## A table of crystals that contain silver with their Debye temperature, Poisson's ratio, Young's modulus and bulk modulus

Here are 12 crystals that contain silver. For each one the table gives the Debye temperature, Poisson's ratio, Young's modulus and bulk modulus. These are calculated values, from EAM runs in LAMMPS.

```
crystal	structure	elastic Debye temperature (K)	Poisson's ratio	Young's modulus (GPa)	bulk modulus (GPa)
MgAg3	Cu3Au type	208	0.3847	58	84
AlAg7	Fm-3m	232	0.3611	82	99
Ag3Pt	Cu3Au type	241	0.3583	120	141
MgAg2	cubic Laves	249	0.3439	74	79
Ag5Pt3	R-3m	250	0.3623	142	172
Cu2AgPt	P2	259	0.3478	121	133
Ag2Pd7	P-31m	261	0.3836	119	171
AlAg	P-3m1	261	0.3702	72	92
AlNiCu2Ag	Pm	280	0.3760	84	114
FeAg3	Cu3Au type	289	0.3417	125	132
Cu5Ag3	I4/mmm	314	0.3469	131	143
Co5AgPd	P2_1/m	348	0.3506	151	168
```

The Young's modulus ranges from 58 GPa for MgAg3 to 151 GPa for Co5AgPd. On the whole, a crystal with a higher bulk modulus also has a higher Young's modulus. This is a tendency, not a law.

Ag2Pd7 and FeAg3 break the pattern. With 171 GPa against 132 GPa, Ag2Pd7 has the higher bulk modulus. Its Young's modulus of 119 GPa is lower than the 125 GPa of FeAg3. For the 3 crystals that contain aluminium, the Young's modulus averages 79 GPa. For all the others it averages 116 GPa.